# Surface energy, mean nearest-neighbour distance and work function for a set of films with (10-11) faces

For 13 films with (10-11) faces, the surface energy, mean nearest-neighbour distance and work function given here were calculated with PBE, using VASP 6.6.1.

```
crystal          crystal structure    film  surface energy (J/m²)  mean nearest-neighbour distance (Å)  work function (eV)
In2Sb3(10-11)                P-3m1  14.3 Å                   0.21                                3.008                4.23
Sb(10-11)                     R-3m  14.4 Å                   0.30                                2.964                4.46
LaAl2Pb2(10-11)              P-3m1  10.9 Å                   0.58                                2.946                3.74
AgAu4(10-11)                  R-3m   7.6 Å                   0.84                                2.852                4.99
GeSb2Te4(10-11)               R-3m   7.5 Å                   0.20                                2.837                4.86
Te(10-11)                   P3_121   5.3 Å                   0.44                                2.726                5.04
IrRu(10-11)                   R-3m   9.4 Å                   2.74                                2.626                5.09
Pt3Te4(10-11)                 R-3m   6.9 Å                   0.58                                2.620                4.74
Al3Cu2(10-11)                 R-3m   9.8 Å                   1.05                                2.525                4.23
AlCu(10-11)                   R-3m   9.6 Å                   0.93                                2.489                4.15
Hf2P2S(10-11)                P-3m1   9.3 Å                   0.95                                2.474                3.36
Ni3S2(10-11)                   R32  12.2 Å                   0.66                                2.230                4.64
B6P(10-11)                    R-3m   9.5 Å                   3.24                                1.756                5.78
```

The highest surface energy in the table belongs to B6P(10-11) (3.24 J/m²), the lowest to GeSb2Te4(10-11) (0.20 J/m²). Crystals with a larger mean nearest-neighbour distance tend, on the whole, to have a lower surface energy. IrRu(10-11) and Ni3S2(10-11) illustrate that the relation is not strict: IrRu(10-11) has the larger mean nearest-neighbour distance of the two (2.626 Å against 2.230 Å), yet the higher surface energy (2.74 J/m² against 0.66 J/m²). Another case of this kind concerns AgAu4(10-11) and Pt3Te4(10-11). The mean nearest-neighbour distance of AgAu4(10-11) is larger, at 2.852 Å as opposed to 2.620 Å, while its surface energy is higher, with 0.84 J/m² for AgAu4(10-11) and 0.58 J/m² for Pt3Te4(10-11). IrRu(10-11) and Pt3Te4(10-11) have nearly the same mean nearest-neighbour distance, 2.626 Å and 2.620 Å, yet differ clearly in surface energy, with 2.74 J/m² against 0.58 J/m². Averaged over the 3 crystals that contain antimony, the surface energy is 0.24 J/m². For the others it is 1.20 J/m².